# Work function and density of states near the Fermi level calculated for films that contain sulfur

In this example, 8 films that contain sulfur are compared. Their work function and density of states near the Fermi level were calculated with revPBE, using GPAW. The structures were not relaxed in these calculations. They had already been relaxed with PBE.

```
crystal,crystal structure,film,work function (eV),DOS within 0.2 eV of the Fermi level (states/eV per atom)
GaW4S8(001),F-43m,9.8 Å,4.6,0.4
Ni3S2(10-11),–,"12 Å, Ni at the surface",4.5,0.5
YInPb2P2S2(110),–,"12 Å, In at the surface",4.3,0.2
Ga2Ni7S6(10-11),–,"12 Å, Ga at the surface",4.1,0.5
MnS(001),rock salt,20.4 Å,3.9,0.4
Ti3TeS2(10-10),–,"8 Å, Te at the surface",3.9,1.0
Hf2S(10-10),P6_3/mmc,5.9 Å,3.9,1.2
TiS(10-10),–,"8 Å, S at the surface",3.8,1.2
```

As a rule, crystals with a higher density of states near the Fermi level are seen to have a smaller work function, although there are exceptions. An exception to this tendency is formed by Ni3S2(10-11) and MnS(001). The density of states near the Fermi level of Ni3S2(10-11) is higher (0.5 states/eV per atom against 0.4 states/eV per atom), yet its work function (4.5 eV) is larger than that of MnS(001) (3.9 eV).